For 6 films that contain gold, the surface energy and mean nearest-neighbour distance were obtained from EAM calculations in LAMMPS and are collected in the following table.

| crystal | crystal structure | film | surface energy (J/m²) | mean nearest-neighbour distance (Å) |
|---|---|---|---|---|
| CuAu2(001) | C2/c | 9.1 Å | 1.3 | 2.6394 |
| NiAu(001) | C2/m | 8.6 Å | 1.3 | 2.5818 |
| Ag5Au4(110) | I4/mmm | 12.2 Å | 1.2 | 2.8006 |
| Ag3Au(11-20) | R-3m | 4.3 Å | 1.1 | 2.7449 |
| Au3Pt(111) | Cu3Au type | 4.7 Å | 0.5 | 2.6650 |
| CuAu(110) | P4/mmm | 8.2 Å | 1.4 | 2.6248 |

In most cases, the mean nearest-neighbour distance is smaller where the surface energy is higher. This tendency does not hold for Ag5Au4(110) and Au3Pt(111). Although Ag5Au4(110) has the higher surface energy of the two (1.2 J/m² against 0.5 J/m²), its mean nearest-neighbour distance, 2.8006 Å, is larger than that of Au3Pt(111), 2.6650 Å. The smallest mean nearest-neighbour distance is obtained for NiAu(001), with 2.5818 Å, and the largest for Ag5Au4(110), with 2.8006 Å.